### Computed density and volume per atom for a set of crystals that contain carbon

For 12 crystals that contain carbon, the density and volume per atom were calculated with PBEsol using the unnamed code. The results are given in the table below. The mean atomic mass column was determined from the composition alone and did not depend on the calculations.

| crystal | structure | density (g/cm³) | mean atomic mass (u) | volume per atom (Å³) |
|---|---|---|---|---|
| Ge4Sn5C | R3m | 5.74 | 89.61 | 25.9 |
| In2CO | P3m1 | 6.54 | 64.41 | 16.3 |
| Zr3HfC4 | Pm-3m | 8.24 | 62.53 | 12.6 |
| Zr2CN | P4/mmm | 7.06 | 52.12 | 12.3 |
| Ta4NbMo3C6 | Pm | 11.92 | 84.04 | 11.7 |
| Hf5TaCN5 | P3m1 | 14.05 | 96.29 | 11.4 |
| LuNiBC | P4/nmm | 9.57 | 64.12 | 11.1 |
| Nb2CO | Imm2 | 8.03 | 53.46 | 11.0 |
| ZrVC2 | P4/mmm | 6.37 | 41.55 | 10.8 |
| TiWBC | R3m | 10.12 | 63.63 | 10.4 |
| Nb2V2CN3 | P4mm | 7.29 | 42.72 | 9.7 |
| Li4VCO6 | C2 | 2.68 | 15.56 | 9.6 |

The volume per atom ranged from 9.6 Å³ for Li4VCO6 to 25.9 Å³ for Ge4Sn5C. The volume per atom tended to be larger where the mean atomic mass was higher, with some exceptions. Compared with In2CO, Hf5TaCN5 had a higher mean atomic mass (96.29 u against 64.41 u) but a smaller volume per atom (11.4 Å³ against 16.3 Å³), contrary to the trend.